Table of elastic constant C11 and lattice parameter a for crystals with the antifluorite structure

In the following table, 11 crystals with the antifluorite structure are compared by their elastic constant C11 and lattice parameter a, as calculated with PET-OMat-S in UPET.

| crystal | C11 (GPa) | a (Å) |
|---|---|---|
| Co2P | 438.04 | 5.15 |
| Ir2P | 552.38 | 5.59 |
| Zn2Pt | 114.44 | 5.98 |
| Ga2Au | 95.48 | 6.20 |
| Mg2Si | 126.90 | 6.37 |
| Mg2Ge | 103.88 | 6.41 |
| Cd2Pt | 95.41 | 6.47 |
| In2Pt | 112.66 | 6.47 |
| Hg2Pt | 101.67 | 6.53 |
| Cd2Ge | 37.23 | 6.62 |
| Rb2S | 29.11 | 7.84 |

At 7.84 Å, Rb2S has the largest lattice parameter a in the table, and Co2P, at 5.15 Å, has the smallest. Crystals with a higher elastic constant C11 generally have a smaller lattice parameter a. The tendency does not hold for In2Pt and Ga2Au: In2Pt has the higher elastic constant C11 of the two, 112.66 GPa against 95.48 GPa, but its lattice parameter a, 6.47 Å, is larger than that of Ga2Au, 6.20 Å. For the series Zn2Pt 5.98 Å, Cd2Pt 6.47 Å, Hg2Pt 6.53 Å, whose members differ only in one element taken from successive periods of the same group, the lattice parameter a increases at every step.